Calculated product of resistivity and mean free path, volume per atom, formation energy and Drude plasma energy for crystals of two elements

We use VASP with PBE to calculate the product of resistivity and mean free path, volume per atom, formation energy and Drude plasma energy of 7 crystals of two elements. The table shows the results.

\begin{tabular}{lrrrrr}
\hline
crystal & structure & resistivity × mean free path (×10⁻¹⁶ Ω m²) & volume per atom (Å³) & formation energy (eV/atom) & Drude plasma energy (eV) \\
\hline
ZrHf & C2/m & 14.3 & 22.9 & 0.002 & 3.94 \\
AgW2 & CdI2 type & 8.9 & 16.5 & 0.562 & 5.57 \\
LuTl3 & Cu3Au type & 10.7 & 26.9 & -0.112 & 6.65 \\
In3Ni & P4/mmm & 9.9 & 21.5 & 0.003 & 6.89 \\
Al4Co & R-3m & 8.4 & 14.8 & -0.130 & 7.15 \\
RhRu3 & Imm2 & 5.2 & 13.8 & 0.011 & 7.41 \\
W3Mo & Cu3Au type & 4.8 & 16.4 & 0.470 & 7.67 \\
\hline
\end{tabular}

The largest volume per atom we find is that of LuTl3, 26.9 Å³, and the smallest volume per atom is that of RhRu3, 13.8 Å³. The product of resistivity and mean free path and the volume per atom mostly rise together: a larger product of resistivity and mean free path usually comes with a larger volume per atom. The trend breaks for ZrHf and LuTl3. Although the product of resistivity and mean free path of ZrHf is larger (14.3 ×10⁻¹⁶ Ω m², compared with 10.7 ×10⁻¹⁶ Ω m² for LuTl3), the volume per atom of ZrHf is smaller (22.9 Å³, compared with 26.9 Å³).

Volumes from PBE usually come out slightly larger than measured ones, which makes the densities slightly too low.